VASP 6.6.1 was used with PBE for all entries. The table holds gap between filled and empty levels, maximum shift of a host atom and defect formation energy. It covers 16 oxygen interstitials.

```
crystal,crystal structure,defect,gap between filled and empty levels (eV),max. shift of a host atom (Å),defect formation energy (eV)
Zr3HfO8,I-42m,"O interstitial, cell of 25 atoms",4.02,0.91,1.90
NaLiO,P6_3/mmc,"O interstitial, cell of 25 atoms",3.34,0.73,-0.35
Zr2HfTiO8,P-42m,"O interstitial, cell of 25 atoms",3.12,0.64,2.05
Mg4SiGeO8,P3m1,"O interstitial, cell of 29 atoms",3.06,0.87,1.81
Mg2TiGeO6,R3,"O interstitial, cell of 41 atoms",2.86,0.63,1.83
MgTe,wurtzite,"O interstitial, cell of 37 atoms",1.76,0.87,-1.32
SiGe5N8,I-4,"O interstitial, cell of 29 atoms",1.69,0.59,1.15
Sc2InN3,I4/mmm,"O interstitial, cell of 31 atoms",1.10,0.65,0.78
Al5Ga3As8,P3m1,"O interstitial, cell of 49 atoms",0.87,0.59,-1.54
ZnCdTe2,P-4m2,"O interstitial, cell of 33 atoms",0.82,0.60,-0.42
PbTe,rock salt,"O interstitial, cell of 33 atoms",0.69,0.71,-0.57
AlGa2As3,Cm,"O interstitial, −1.6% biaxial strain in the (10-10) plane, cell of 25 atoms",0.63,0.43,-1.42
Si11Ge,Pmm2,"O interstitial, cell of 25 atoms",0.62,0.45,-2.65
GaCuW2O8,P2,"O interstitial, cell of 25 atoms",0.07,0.69,2.33
Ge,P6_3/mmc,"O interstitial, +1.5% biaxial strain in the (0001) plane, cell of 37 atoms",0.00,0.43,-1.26
HgZnTe2,P3m1,"O interstitial, cell of 37 atoms",0.00,0.49,-0.63
```

There is a trend here. Where the gap between filled and empty levels is larger, the maximum shift of a host atom is mostly larger as well. The O interstitial in SiGe5N8 and the O interstitial in GaCuW2O8 break this trend. The O interstitial in SiGe5N8 has the larger gap between filled and empty levels of the two, 1.69 eV against 0.07 eV. Yet its maximum shift of a host atom is smaller: 0.59 Å against 0.69 Å. Defects are treated as neutral. Any atom added or removed is exchanged with its pure element.